The table lists volume per atom and formation energy for 14 crystals of space group I-4. All values were calculated with PBE+D3 in CP2K.

| crystal | volume per atom (Å³) | formation energy (eV/atom) |
|---|---|---|
| AlNO4 | 11.0 | −1.0217 |
| CaCu2PbSe4 | 26.9 | −0.5514 |
| Cu2SnPbTe4 | 33.2 | −0.1389 |
| LiIn2AgTe4 | 33.1 | −0.5543 |
| ZnGa2S4 | 20.8 | −0.9090 |
| Al2CuAgS4 | 19.5 | −0.9070 |
| LiIn2AgSe4 | 26.9 | −0.6827 |
| ZnAl2S4 | 20.5 | −1.1715 |
| CaCu2SnSe4 | 26.0 | −0.5863 |
| MgCdSi2As4 | 23.7 | −0.2445 |
| ZnIn2S4 | 23.8 | −0.7915 |
| LiGa2AgTe4 | 30.1 | −0.4616 |
| In2CuAgS4 | 22.7 | −0.5809 |
| CaCu2GeSe4 | 24.6 | −0.5604 |

A higher formation energy goes with a larger volume per atom in most cases here. MgCdSi2As4 and LiIn2AgSe4 go against this. The formation energy of MgCdSi2As4 is higher, −0.2445 eV/atom against −0.6827 eV/atom. Yet its volume per atom is smaller, 23.7 Å³ against 26.9 Å³. Along ZnAl2S4 −1.1715 eV/atom, ZnGa2S4 −0.9090 eV/atom, ZnIn2S4 −0.7915 eV/atom, one element is replaced by the next one down its group. The formation energy goes up each time.